I calculated the density and formation energy of 14 crystals that contain selenium with PBE, using CP2K, and the values are collected below.

| crystal | structure | density (g/cm³) | formation energy (eV/atom) |
|---|---|---|---|
| SnPb2SeS2 | Cm | 6.71 | -0.529 |
| Hg2SeS | P-4m2 | 7.31 | -0.192 |
| Ir3TeSe5 | Cm | 9.62 | -0.262 |
| Zn3Cd4Te6Se | R3m | 5.41 | -0.579 |
| CdPb2Te2Se | P-3m1 | 7.58 | -0.423 |
| Zr2Ge2SeO | P4mm | 6.66 | -1.159 |
| Zn2Pb3Se2S3 | Cm | 5.92 | -0.562 |
| SnPbTeSe | P4/mmm | 6.88 | -0.386 |
| Zn8TeSeS6 | Cm | 4.40 | -0.774 |
| SrHfSe3 | cubic perovskite | 5.87 | -1.462 |
| ZrHf2NbSe8 | P-4m2 | 6.88 | -0.885 |
| Sn2Pb2TeSeS2 | Pmm2 | 6.31 | -0.435 |
| ZnPb3Se4 | R-3m | 7.60 | -0.486 |
| Zn4Se3S | Pm | 4.83 | -0.720 |

As a tendency, I see a higher formation energy in the crystals whose density is higher. This does not hold for Zr2Ge2SeO and Zn3Cd4Te6Se. With 6.66 g/cm³ against 5.41 g/cm³, Zr2Ge2SeO has the higher density, yet its formation energy is lower: -1.159 eV/atom against -0.579 eV/atom. I find a further exception in Zn2Pb3Se2S3 and ZrHf2NbSe8. For Zn2Pb3Se2S3 I get a density of 5.92 g/cm³ and a formation energy of -0.562 eV/atom, whereas ZrHf2NbSe8, with the higher density of 6.88 g/cm³, has a formation energy of -0.885 eV/atom, which is lower. For the 5 crystals that contain zinc, the density averages 5.63 g/cm³, while the others average 7.09 g/cm³.